Using SIESTA 5.4.2 with PBE, the volume per atom and band gap were calculated for 13 crystals of space group R-3c. The table below shows what came out. The mean atomic mass is given for reference. It follows from the formula and is not something the calculations produce. As a rule, band gaps from PBE come out smaller than the measured values. With PBE, calculated volumes are usually a little larger than measured ones. The densities are therefore slightly too low.

```json
[
  {"crystal": "Sr4PtO6", "volume per atom (Å³)": 15.35, "band gap (eV)": 2.083, "mean atomic mass (u)": 58.3},
  {"crystal": "ScBO3", "volume per atom (Å³)": 10.19, "band gap (eV)": 4.184, "mean atomic mass (u)": 20.8},
  {"crystal": "Zr3O", "volume per atom (Å³)": 18.14, "band gap (eV)": 0.000, "mean atomic mass (u)": 72.4},
  {"crystal": "Cs6Br4O", "volume per atom (Å³)": 44.11, "band gap (eV)": 1.927, "mean atomic mass (u)": 103.0},
  {"crystal": "Cu5W", "volume per atom (Å³)": 12.69, "band gap (eV)": 0.000, "mean atomic mass (u)": 83.6},
  {"crystal": "Ba4PtO6", "volume per atom (Å³)": 18.03, "band gap (eV)": 1.744, "mean atomic mass (u)": 76.4},
  {"crystal": "Au2PdSn3", "volume per atom (Å³)": 22.73, "band gap (eV)": 0.000, "mean atomic mass (u)": 142.7},
  {"crystal": "AlBO3", "volume per atom (Å³)": 8.14, "band gap (eV)": 5.806, "mean atomic mass (u)": 17.2},
  {"crystal": "Cr2O3", "volume per atom (Å³)": 9.91, "band gap (eV)": 1.050, "mean atomic mass (u)": 30.4},
  {"crystal": "LiOsO3", "volume per atom (Å³)": 10.06, "band gap (eV)": 0.000, "mean atomic mass (u)": 49.0},
  {"crystal": "NbCu5", "volume per atom (Å³)": 13.05, "band gap (eV)": 0.000, "mean atomic mass (u)": 68.4},
  {"crystal": "Cu5Mo", "volume per atom (Å³)": 12.66, "band gap (eV)": 0.000, "mean atomic mass (u)": 68.9},
  {"crystal": "AgAu2Sn3", "volume per atom (Å³)": 23.93, "band gap (eV)": 0.000, "mean atomic mass (u)": 143.0}
]
```

Comparing any two crystals in the table, the one with the higher mean atomic mass will usually have the larger volume per atom too. This is a general pattern rather than a rule without exceptions. One exception is given by Cu5W and Sr4PtO6, with values of mean atomic mass of 83.6 u and 58.3 u and values of volume per atom of 12.69 Å³ and 15.35 Å³. Here the crystal with the higher mean atomic mass, Cu5W, has the smaller volume per atom. Of all the crystals in the table, Cs6Br4O has the largest volume per atom, at 44.11 Å³, and AlBO3 has the smallest volume per atom, at 8.14 Å³.